To get a feel for how such data can be read, we start from a table of 10 crystals that contain iridium. Their net spin moments per atom were calculated with r2SCAN in VASP. It is important to know that the atomic positions and cell shapes came from an earlier relaxation with PBE+U. We should keep in mind that the mean atomic mass is fixed by the formula and is therefore not a calculated result.

| crystal | structure | mean atomic mass (u) | net moment per atom (μB) |
|---|---|---|---|
| Ca3NiIrO7 | I4mm | 40.3 | 0.15 |
| Ca3NiIrO6 | R-3c | 42.5 | 0.09 |
| Fe5IrO8 | C2 | 42.8 | 0.00 |
| Sr2VIrO6 | C2/m | 51.4 | 0.00 |
| Sr2CoIrO6 | P-1 | 52.2 | 0.00 |
| Fe2Ir2O7 | Fd-3m | 55.3 | 0.99 |
| Sr3CoIrO6 | C2/c | 55.5 | 0.36 |
| MgCoIr3O8 | P6_3mc | 60.6 | 0.15 |
| Ba3CrIr2O9 | P6_3/mmc | 66.2 | 0.39 |
| CoIrPb3O6 | R-3c | 88.1 | 0.00 |

The mean atomic mass and the net spin moment per atom do not seem to follow each other in any clear way for the crystals listed. Looking only at the mean atomic mass, we could hardly tell Fe2Ir2O7 (55.3 u) from Sr3CoIrO6 (55.5 u). Their net spin moment per atom, on the other hand, is clearly different, with 0.99 μB and 0.36 μB.

These results do not tell us whether all of the crystals can really be made. Some of them have so far appeared only in calculations.